Calculation setup: PBEsol, code GPAW. The table gives transverse speed of sound, effective hole mass and longitudinal speed of sound for 7 crystals of space group P-43m.

```
crystal,transverse speed of sound (km/s),hole mass (mₑ),longitudinal speed of sound (km/s)
Hf4Ni4GeSn3,2.8,0.542,4.93
Li4AlGa3C4,5.4,0.425,8.41
Ca4H7F,4.1,0.320,6.95
Be3HgS4,3.0,0.544,5.60
Ca4H3F5,3.8,2.074,6.70
NaLi7Se4,2.8,0.615,4.74
LuY3Pt4Sb4,2.3,0.091,4.22
```

The effective hole mass of Ca4H3F5 is the largest in the set (2.074 mₑ), and that of LuY3Pt4Sb4 is the smallest (0.091 mₑ). I see no consistent connection between transverse speed of sound and effective hole mass in these data.